Here are 8 crystals of three elements. Their shear modulus, formation energy and bulk modulus were calculated with PET-OMat-S in UPET 0.3.1.

| crystal | structure | shear modulus (GPa) | formation energy (eV/atom) | bulk modulus (GPa) |
|---|---|---|---|---|
| BaPI | Cc | 9.1 | −0.770 | 26.0 |
| Sc3AlSi | Pm-3m | 40.0 | −0.133 | 60.5 |
| AlW4S8 | F-43m | 40.7 | −0.738 | 91.7 |
| Hf6Sn2B | P-62m | 61.9 | −0.365 | 116.7 |
| TaMnZn | Ama2 | 68.2 | −0.046 | 170.2 |
| Fe2Co3Ni3 | P-4m2 | 87.1 | −0.044 | 175.1 |
| ZnAl3Pt12 | P4/mmm | 70.0 | −0.605 | 206.9 |
| TaNb4C5 | Amm2 | 85.0 | −0.155 | 266.4 |

Where the shear modulus is higher, the bulk modulus is mostly higher as well. An exception: Fe2Co3Ni3 has a higher shear modulus than ZnAl3Pt12 (87.1 GPa, 70.0 GPa), and still its bulk modulus is lower (175.1 GPa, 206.9 GPa). TaNb4C5 has the highest bulk modulus (266.4 GPa), BaPI the lowest (26.0 GPa).